# Table of band gap and net spin moment per atom for crystals of two elements

For 13 crystals of two elements, the band gap and net spin moment per atom were calculated with r2SCAN+rVV10, using the unnamed code. The table collects the results. The crystal structures had been relaxed with rVV10 before these calculations. Unlike the other columns, the mean atomic mass comes from the chemical formula, not from the calculations.

```
crystal,structure,band gap (eV),net moment per atom (μB),mean atomic mass (u)
CrTe2,P-3m1,0.00,0.864,102.4
MoCl3,C2/m,2.09,0.000,50.6
CoCl2,R-3m,1.56,1.000,43.3
CoCl2,CdI2 type,1.55,1.000,43.3
MnCl2,R-3m,3.13,0.000,41.9
MnCl2,CdI2 type,2.87,1.667,41.9
VCl2,CdI2 type,2.31,1.000,40.6
MnCl3,R3,0.25,0.250,40.3
TiCl2,CdI2 type,0.00,0.661,39.6
VCl3,R-3,0.00,0.000,39.3
CrS2,CdI2 type,0.00,0.716,38.7
VS2,CdI2 type,0.00,0.324,38.4
NiO,rock salt,0.95,1.000,37.3
```

No clear connection between the band gap and the net spin moment per atom appears among these crystals.